### Computed electronic permittivity, static permittivity, maximum zone-centre phonon frequency without LO shift and volume per atom, crystals that contain barium

The table gives electronic permittivity, static permittivity, maximum zone-centre phonon frequency without LO shift and volume per atom for 6 crystals that contain barium, calculated with PBE in VASP.

| crystal | structure | electronic relative permittivity | static relative permittivity | max. phonon at Γ, no LO shift (cm⁻¹) | volume per atom (Å³) |
|---|---|---|---|---|---|
| BaSr3F8 | Pm-3m | 2.3 | 8.06 | 343.20 | 17.7 |
| BaH2 | fluorite | 3.7 | 11.20 | 750.07 | 21.4 |
| Ba3CdF8 | Pm-3m | 2.5 | 11.42 | 326.50 | 18.5 |
| BaSe | rock salt | 5.3 | 14.06 | 100.45 | 37.3 |
| Ba2O3 | I4_1md | 4.0 | 21.47 | 861.28 | 19.8 |
| BaCaSO | R3m | 4.8 | 22.41 | 312.68 | 22.9 |

BaSe has the largest volume per atom in the table, at 37.3 Å³, and BaSr3F8 the smallest, at 17.7 Å³. The tendency is for the volume per atom to be larger in crystals whose electronic permittivity is higher. Ba2O3 goes against this. Its electronic permittivity is higher than that of BaH2 (4.0 against 3.7), yet its volume per atom is smaller (19.8 Å³ against 21.4 Å³).